I calculated band gap, density and volume per atom for 11 crystals that contain hafnium with HSE06, using VASP. The results are collected in the table below.

<table>
<tr><th>crystal</th><th>structure</th><th>band gap (eV)</th><th>density (g/cm³)</th><th>volume per atom (Å³)</th></tr>
<tr><td>ZrHf3O8</td><td>I-42m</td><td>6.15</td><td>9.5</td><td>10.937</td></tr>
<tr><td>MgHfN2</td><td>R-3m</td><td>2.24</td><td>8.6</td><td>11.079</td></tr>
<tr><td>HfO2</td><td>rutile</td><td>5.64</td><td>9.4</td><td>12.371</td></tr>
<tr><td>HfPbO4</td><td>I4_1md</td><td>2.37</td><td>9.5</td><td>13.087</td></tr>
<tr><td>Ba4ZrHfTi2O12</td><td>I4/mmm</td><td>3.33</td><td>6.7</td><td>13.616</td></tr>
<tr><td>HfPd3</td><td>Cu3Au type</td><td>0.00</td><td>13.2</td><td>15.691</td></tr>
<tr><td>HfGeN2O</td><td>Cc</td><td>4.84</td><td>5.8</td><td>16.969</td></tr>
<tr><td>Zr2HfTiS4O4</td><td>C2</td><td>1.46</td><td>4.6</td><td>18.098</td></tr>
<tr><td>HfTi3Se8</td><td>P1</td><td>0.79</td><td>6.4</td><td>20.691</td></tr>
<tr><td>Zr2HfTiS8</td><td>C222</td><td>0.90</td><td>4.0</td><td>23.030</td></tr>
<tr><td>Zr2Hf2SeS7</td><td>Cm</td><td>1.13</td><td>4.9</td><td>23.664</td></tr>
</table>

The largest value of band gap in this set, 6.15 eV, is that of ZrHf3O8. The smallest, 0.00 eV, is that of HfPd3. As a rule, the band gap is smaller where the volume per atom is larger, though not in every case. An exception is HfGeN2O: its volume per atom (16.969 Å³) is larger than that of MgHfN2 (11.079 Å³), yet its band gap (4.84 eV) is larger than that of MgHfN2 (2.24 eV). ZrHf3O8 and MgHfN2 have nearly the same volume per atom (10.937 Å³ and 11.079 Å³), but clearly different band gaps: 6.15 eV and 2.24 eV.